Below are 21 crystals that contain scandium. The columns give their volume per atom and band gap. These values come from PBEsol calculations in VASP. The mean atomic mass does not come from the calculations. The formula fixes it.

| crystal | structure | volume per atom (Å³) | band gap (eV) | mean atomic mass (u) |
|---|---|---|---|---|
| ScCN2F | Cmcm | 10.35 | 1.81 | 20.8 |
| ScFe2BiO6 | C2/m | 10.42 | 0.00 | 46.2 |
| ScGa2BN4 | Pm | 10.60 | 2.44 | 31.4 |
| YScGa2N4 | P4mm | 11.39 | 0.41 | 41.2 |
| Sc5InN6 | P2/m | 11.43 | 0.42 | 35.3 |
| ScNb2InO8 | P2 | 11.80 | 3.26 | 39.5 |
| Sc3Al3Ga2N8 | Pm | 11.95 | 2.79 | 29.2 |
| Y2Sc2AlN5 | Cm | 12.10 | 0.37 | 36.5 |
| ScAlN2 | I-42d | 12.26 | 2.62 | 25.0 |
| ScCo3Rh3P4 | Pm | 12.41 | 0.00 | 59.5 |
| Sc3BiO6 | R3 | 12.53 | 3.01 | 44.0 |
| LiScNbBiO6 | Pm | 13.30 | 2.86 | 45.0 |
| ScV2IN2 | P-6m2 | 13.60 | 0.00 | 50.3 |
| Sc2InN3 | I-4m2 | 14.63 | 1.86 | 41.1 |
| Sc2Cl3F3 | P-6m2 | 15.25 | 2.14 | 31.7 |
| Sc2Al3Ga | R-3m | 17.47 | 0.00 | 40.1 |
| Sc2Fe | I4/mcm | 17.80 | 0.00 | 48.6 |
| MgScInC | P-6m2 | 18.39 | 0.00 | 49.0 |
| Sc2Ga | P6_3/mmc | 19.74 | 0.00 | 53.2 |
| ScAuGe | P4/nmm | 21.18 | 0.00 | 104.9 |
| Sc4In2SbAs | P4/mmm | 21.22 | 0.00 | 75.8 |

Crystals with a higher mean atomic mass mostly have a smaller band gap. This is a tendency, not a strict rule. ScNb2InO8 and ScCN2F go against this tendency. ScNb2InO8 has the higher mean atomic mass, 39.5 u against 20.8 u. Yet its band gap is larger, 3.26 eV against 1.81 eV.

LiScNbBiO6 and Sc5InN6 are also an exception. LiScNbBiO6 has the higher mean atomic mass, with 45.0 u against 35.3 u. Yet its band gap is larger, with 2.86 eV against 0.42 eV. Split the table by whether the crystals contain oxygen. The 4 that do have a mean band gap of 2.28 eV. The rest have 0.87 eV. Compare YScGa2N4 with Sc2InN3. Their mean atomic masses are close, 41.2 u and 41.1 u. Their band gaps are not, 0.41 eV and 1.86 eV.